Calculated values of minimum optical phonon frequency and elastic constant C13 for 15 crystals of space group R3m follow. Method: PET-OMat-S. Program: UPET.

```json
[
  {"crystal": "BSbP2", "min. optical phonon at Γ (cm⁻¹)": 89.09, "C13 (GPa)": -5},
  {"crystal": "Li3GaIn", "min. optical phonon at Γ (cm⁻¹)": 115.16, "C13 (GPa)": 7},
  {"crystal": "LiCoSeO", "min. optical phonon at Γ (cm⁻¹)": 170.57, "C13 (GPa)": 8},
  {"crystal": "Ga2In3As2P3", "min. optical phonon at Γ (cm⁻¹)": 36.75, "C13 (GPa)": 30},
  {"crystal": "Mg5Zn3Se7S", "min. optical phonon at Γ (cm⁻¹)": 22.68, "C13 (GPa)": 30},
  {"crystal": "Ga2In5As3P4", "min. optical phonon at Γ (cm⁻¹)": 27.81, "C13 (GPa)": 31},
  {"crystal": "Si9Pb", "min. optical phonon at Γ (cm⁻¹)": 41.94, "C13 (GPa)": 40},
  {"crystal": "Al2CuAg", "min. optical phonon at Γ (cm⁻¹)": 68.17, "C13 (GPa)": 65},
  {"crystal": "ScGaIn3N5", "min. optical phonon at Γ (cm⁻¹)": 55.93, "C13 (GPa)": 75},
  {"crystal": "Sc3HfCu8", "min. optical phonon at Γ (cm⁻¹)": 50.17, "C13 (GPa)": 77},
  {"crystal": "AlCu3Pt", "min. optical phonon at Γ (cm⁻¹)": 59.81, "C13 (GPa)": 95},
  {"crystal": "CoNiSi2Ge2", "min. optical phonon at Γ (cm⁻¹)": 78.27, "C13 (GPa)": 114},
  {"crystal": "VCrSiC", "min. optical phonon at Γ (cm⁻¹)": 122.49, "C13 (GPa)": 138},
  {"crystal": "Fe2CoPt", "min. optical phonon at Γ (cm⁻¹)": 52.94, "C13 (GPa)": 138},
  {"crystal": "MoSiC2", "min. optical phonon at Γ (cm⁻¹)": 141.85, "C13 (GPa)": 148}
]
```

Of these crystals, LiCoSeO has the highest minimum optical phonon frequency, at 170.57 cm⁻¹, and Mg5Zn3Se7S the lowest minimum optical phonon frequency, at 22.68 cm⁻¹. Knowing the elastic constant C13 says little here about the minimum optical phonon frequency.